## Band gap on the k-point mesh and maximum atomic spin moment of crystals of space group Imma that contain oxygen

The entries in the table are the band gap on the k-point mesh and maximum atomic spin moment of 15 crystals of space group Imma that contain oxygen, computed with r2SCAN in VASP. These calculations start from structures relaxed with PBE+U, not with the method used for the properties themselves. Gaps under 0.1 eV are given as zero. The column with the mean atomic mass is taken from the formula of each crystal rather than computed.

| crystal | mean atomic mass (u) | gap on the k-point mesh (eV) | max. spin moment of an atom (μB) |
|---|---|---|---|
| Ba2ScFeO5 | 50.61 | 2.2 | 3.8 |
| LiCoPtO4 | 46.42 | 1.8 | 0.0 |
| NaScMnO4 | 26.70 | 1.6 | 3.0 |
| Mg3CoSi2O8 | 22.57 | 1.4 | 2.7 |
| Y2FeSbO7 | 42.49 | 1.4 | 4.1 |
| LiZrFeO4 | 31.14 | 1.3 | 4.1 |
| Y2CoAsO7 | 38.51 | 0.9 | 3.0 |
| TiFeAgO4 | 39.37 | 0.8 | 4.1 |
| NaMnFeO4 | 28.25 | 0.7 | 4.1 |
| LiMnBiO4 | 47.84 | 0.0 | 3.7 |
| MnAgRhO4 | 47.10 | 0.0 | 3.7 |
| Li2CoNiO4 | 24.44 | 0.0 | 1.1 |
| VTl2NiO4 | 72.80 | 0.0 | 1.6 |
| MnCrGaO4 | 34.38 | 0.0 | 4.3 |
| In2FeO4 | 49.93 | 0.0 | 3.7 |

Although the mean atomic mass is almost equal for LiCoPtO4 (46.42 u) and MnAgRhO4 (47.10 u), the band gap on the k-point mesh differs markedly, 1.8 eV against 0.0 eV. Knowing the mean atomic mass of a crystal in this table tells us little about its band gap on the k-point mesh.

A calculation of this kind does not establish that a crystal can be made, and some of the crystals considered here exist only on paper.